For 12 crystals of three elements, bulk modulus and formation energy were calculated with PBEsol in the unnamed plane-wave code. The table sums up what came out.

| crystal | structure | bulk modulus (GPa) | formation energy (eV/atom) |
|---|---|---|---|
| MgBe9Ga2 | P-62m | 85 | 0.33 |
| CdAsP | I2_12_12_1 | 48 | -0.06 |
| Th3LaZn2 | Fmm2 | 67 | -0.12 |
| Cr2CdTe4 | spinel | 57 | -0.19 |
| Ga2PN | P3m1 | 112 | -0.23 |
| Al8Co3Ni | Pm-3m | 124 | -0.32 |
| Pt4Si3Ge5 | P-43m | 142 | -0.39 |
| YB2C2 | P4/mbm | 186 | -0.50 |
| VMoSi4 | Cmme | 202 | -0.57 |
| Pd6SiGe2 | P-6 | 178 | -0.64 |
| VSnO4 | Cmmm | 221 | -2.02 |
| ScAlO3 | cubic perovskite | 214 | -2.94 |

Sorting by bulk modulus mostly sorts by formation energy in reverse: crystals with a higher bulk modulus generally show a lower formation energy. MgBe9Ga2 goes against this: its bulk modulus is higher than that of Cr2CdTe4 (85 GPa against 57 GPa), yet its formation energy is higher (0.33 eV/atom against -0.19 eV/atom).